Below you'll find density and mean nearest-neighbour distance for 16 crystals of three elements. These are calculated values (SevenNet-l3i5, run in SevenNet). The mean atomic mass doesn't come out of the calculations at all. It is fixed by the formula.

```json
[
  {"crystal": "GaInO3 (R3c)", "mean atomic mass (u)": 46.51, "density (g/cm³)": 6.711, "mean nearest-neighbour distance (Å)": 1.999},
  {"crystal": "LaAlO3 (P3m1)", "mean atomic mass (u)": 42.78, "density (g/cm³)": 5.154, "mean nearest-neighbour distance (Å)": 2.043},
  {"crystal": "Cr2MoN3 (P-62m)", "mean atomic mass (u)": 40.33, "density (g/cm³)": 7.520, "mean nearest-neighbour distance (Å)": 2.078},
  {"crystal": "CaZnF4 (Cmmm)", "mean atomic mass (u)": 30.24, "density (g/cm³)": 3.535, "mean nearest-neighbour distance (Å)": 2.098},
  {"crystal": "YScO3 (C2/m)", "mean atomic mass (u)": 36.37, "density (g/cm³)": 4.344, "mean nearest-neighbour distance (Å)": 2.111},
  {"crystal": "YTaO4 (P-4m2)", "mean atomic mass (u)": 55.64, "density (g/cm³)": 7.954, "mean nearest-neighbour distance (Å)": 2.130},
  {"crystal": "PbTiO3 (cubic perovskite)", "mean atomic mass (u)": 60.61, "density (g/cm³)": 8.036, "mean nearest-neighbour distance (Å)": 2.150},
  {"crystal": "CoNi3Si8 (Cmmm)", "mean atomic mass (u)": 38.31, "density (g/cm³)": 4.836, "mean nearest-neighbour distance (Å)": 2.323},
  {"crystal": "Zn2SeS (Pmn2_1)", "mean atomic mass (u)": 60.45, "density (g/cm³)": 4.570, "mean nearest-neighbour distance (Å)": 2.393},
  {"crystal": "Ta2NbCo9 (P-3m1)", "mean atomic mass (u)": 82.10, "density (g/cm³)": 11.271, "mean nearest-neighbour distance (Å)": 2.568},
  {"crystal": "Ta2AsP (P-6m2)", "mean atomic mass (u)": 116.95, "density (g/cm³)": 11.472, "mean nearest-neighbour distance (Å)": 2.579},
  {"crystal": "TiAl3Pt (P3m1)", "mean atomic mass (u)": 64.78, "density (g/cm³)": 6.317, "mean nearest-neighbour distance (Å)": 2.591},
  {"crystal": "Fe2CoPt (P4/mmm)", "mean atomic mass (u)": 91.43, "density (g/cm³)": 12.190, "mean nearest-neighbour distance (Å)": 2.601},
  {"crystal": "Cd4Se3S (Cm)", "mean atomic mass (u)": 89.83, "density (g/cm³)": 5.143, "mean nearest-neighbour distance (Å)": 2.633},
  {"crystal": "HfAgS2 (R3m)", "mean atomic mass (u)": 87.62, "density (g/cm³)": 7.454, "mean nearest-neighbour distance (Å)": 2.638},
  {"crystal": "In2SbP (P-4m2)", "mean atomic mass (u)": 95.59, "density (g/cm³)": 5.062, "mean nearest-neighbour distance (Å)": 2.689}
]
```

The mean nearest-neighbour distance ranges from 1.999 Å for GaInO3 up to 2.689 Å for In2SbP. Broadly, the crystals with a higher mean atomic mass are the ones with a larger mean nearest-neighbour distance, though there are exceptions. It doesn't hold for GaInO3 and YScO3. With 46.51 u against 36.37 u, GaInO3 has the higher mean atomic mass of the two, yet its mean nearest-neighbour distance (1.999 Å) is smaller than that of YScO3 (2.111 Å).